# Density of states near the Fermi level and Fermi velocity of crystals that contain nitrogen

The table below lists the density of states near the Fermi level and Fermi velocity of 11 crystals that contain nitrogen, which I calculated with PBEsol in GPAW. I took the mean atomic mass directly from the formula, as it did not come out of the calculations.

```
crystal    structure  DOS within 0.2 eV of the Fermi level (states/eV per atom)  mean atomic mass (u)  mean Fermi velocity (×10⁵ m/s)
VN       zinc blende                                                        1.0                 32.47                            2.42
TiVN2           Pmm2                                                        0.8                 31.71                            2.16
Mn2NF           R-3m                                                        0.7                 35.72                            2.19
NbVN2         P4/mmm                                                        0.7                 42.97                            4.80
NbCrN2          Pmm2                                                        0.5                 43.23                            2.70
TiN      zinc blende                                                        0.4                 30.94                            5.13
Zr2CN            R3m                                                        0.4                 52.12                            4.49
NbMoN2         P-3m1                                                        0.4                 54.22                            6.08
VSnN2           R-3m                                                        0.4                 49.42                            4.61
Zr2CN           R-3m                                                        0.3                 52.12                            8.14
Al2PN           R-3m                                                        0.2                 24.74                            8.22
```

VN had the highest density of states near the Fermi level in the table (1.0 states/eV per atom), and Al2PN had the lowest density of states near the Fermi level (0.2 states/eV per atom). Crystals with a higher Fermi velocity mostly had a lower density of states near the Fermi level.

NbVN2 and Zr2CN (R3m) did not fit this. The Fermi velocity of NbVN2 was higher (4.80 ×10⁵ m/s against 4.49 ×10⁵ m/s), but its density of states near the Fermi level was higher, 0.7 states/eV per atom against 0.4 states/eV per atom. I split the table into the 4 crystals that contain vanadium and the remainder. The mean density of states near the Fermi level was 0.7 states/eV per atom for the first group and 0.4 states/eV per atom for the second.